### Results for films that contain lead: electron affinity, ionisation energy, surface energy and band gap

We calculated the electron affinity, ionisation energy, surface energy and band gap of 8 films that contain lead with PBEsol, using the unnamed code, and collect the results here.

```
crystal,crystal structure,film,electron affinity (eV),ionisation energy (eV),surface energy (J/m²),band gap (eV)
PbO2(100),Pbcn,7.6 Å,7.28,7.76,1.2,0.486
PbSnS2(10-10),R-3m,4.8 Å,4.07,4.96,0.3,0.889
Pb7Se2S5(010),C2/m,8.5 Å,3.93,4.43,0.5,0.507
Pb5Te3Se2(11-20),R-3m,8.9 Å,3.90,4.74,0.3,0.840
PbTe(001),rock salt,16.1 Å,3.82,4.59,0.2,0.770
Pb2SeS(110),P4mm,18.4 Å,3.67,4.42,0.3,0.749
Pb2Bi2Te5(010),Cm,6.3 Å,3.64,4.71,0.2,1.067
Ca2PbF6(10-10),P-3m1,6.8 Å,2.16,6.85,0.6,4.686
```

The band gap is largest for Ca2PbF6(10-10), with 4.686 eV, and smallest for PbO2(100), with 0.486 eV. Crystals with a larger electron affinity mostly have a smaller band gap, though the trend is not strict. Compare PbSnS2(10-10) and Pb2SeS(110). The electron affinity is larger for PbSnS2(10-10) (4.07 eV against 3.67 eV), but the band gap of PbSnS2(10-10) is larger (0.889 eV against 0.749 eV), contrary to the trend.